**Films that contain manganese: calculated net spin moment per atom, density of states near the Fermi level and work function**

The following table gives calculated net spin moment per atom, density of states near the Fermi level and work function for 7 films that contain manganese. The calculations used PBE and were carried out in SIESTA 5.4.2. Structural relaxation was done separately, with PBEsol, ahead of the calculations reported here.

| crystal | crystal structure | film | net moment per atom (μB) | DOS within 0.2 eV of the Fermi level (states/eV per atom) | work function (eV) |
|---|---|---|---|---|---|
| MnFe2(001) | Fmmm | 17.8 Å | 1.7 | 1.14 | 4.584 |
| MnSe(001) | rock salt | 7.9 Å | 2.4 | 0.32 | 4.156 |
| MnCoS2(10-10) | P-3m1 | 8.5 Å | 0.6 | 0.63 | 4.890 |
| MnFeCo2(010) | – | 8 Å, Mn at the surface | 2.3 | 0.90 | 4.585 |
| LaMn2Si2(101) | I4/mmm | 11.1 Å | 0.9 | 0.75 | 4.379 |
| MgMnGe(001) | P4/nmm | 6.4 Å | 0.7 | 0.58 | 3.047 |
| MnCoNiPd(110) | Pmm2 | 8.5 Å | 1.6 | 0.90 | 4.503 |

Comparing the density of states near the Fermi level column with the net spin moment per atom column, we find no clear pattern between the two. The net spin moment per atom spans a range from 0.6 μB for MnCoS2(10-10) up to 2.4 μB for MnSe(001).